# Maximum atomic spin moments of crystals of space group Cmmm: calculated values

The maximum atomic spin moments of 8 crystals of space group Cmmm were obtained from r2SCAN calculations performed with VASP and are collected in the table. The geometries used were obtained from a preceding relaxation with PBE+U. The mean atomic mass was determined from the formula of each crystal, not from the calculations.

```
crystal,max. spin moment of an atom (μB),mean atomic mass (u)
KCo2F7,3.2,29
Ni2Cu3AgF12,1.7,36
CsMn2F7,3.8,38
K2VW5O18,0.7,51
Ba2Y2Ni4O11,1.1,45
Rb2VW5O18,0.7,55
NaCrCu4F12,2.9,31
Cs2VW5O18,0.8,59
```

For the 4 entries that contain oxygen, the maximum atomic spin moment averages 0.8 μB. The remaining entries average 2.9 μB. Crystals with a higher mean atomic mass tend to have a smaller maximum atomic spin moment. Not every pair fits. For CsMn2F7 the mean atomic mass is 38 u and the maximum atomic spin moment is 3.8 μB. For NaCrCu4F12 they are 31 u and 2.9 μB. The maximum atomic spin moment of CsMn2F7 is larger, although its mean atomic mass is higher.